For 6 titanium-doped crystals, the table gives the gap between filled and empty levels and substitution energy. These are calculated values, obtained with PBEsol in CP2K.

| crystal | crystal structure | defect | gap between filled and empty levels (eV) | substitution energy (eV) |
|---|---|---|---|---|
| Sc4C3 | I-43d | Ti-doped, cell of 56 atoms | 0.000 | 0.301 |
| Mg2ZrO4 | Imma | Ti-doped, cell of 28 atoms | 3.061 | 0.672 |
| Zr2HfSnS2O6 | Fmm2 | Ti-doped, cell of 24 atoms | 1.907 | 1.298 |
| HfO2 | Pca2_1 | Ti-doped, cell of 24 atoms | 3.030 | 2.067 |
| ScTaO4 | I4_1md | Ti-doped, cell of 36 atoms | 0.000 | 2.395 |
| LaGaO3 | Imma | Ti-doped, cell of 30 atoms | 0.201 | 3.371 |

Ti-doped Mg2ZrO4 and Ti-doped HfO2 have nearly the same gap between filled and empty levels, 3.061 eV and 3.030 eV, but clearly different substitution energies: 0.672 eV and 2.067 eV. For these crystals, the substitution energy does not rise or fall in any regular way with the gap between filled and empty levels. All defects here are neutral. Their energies are given for atoms exchanged with the pure elements.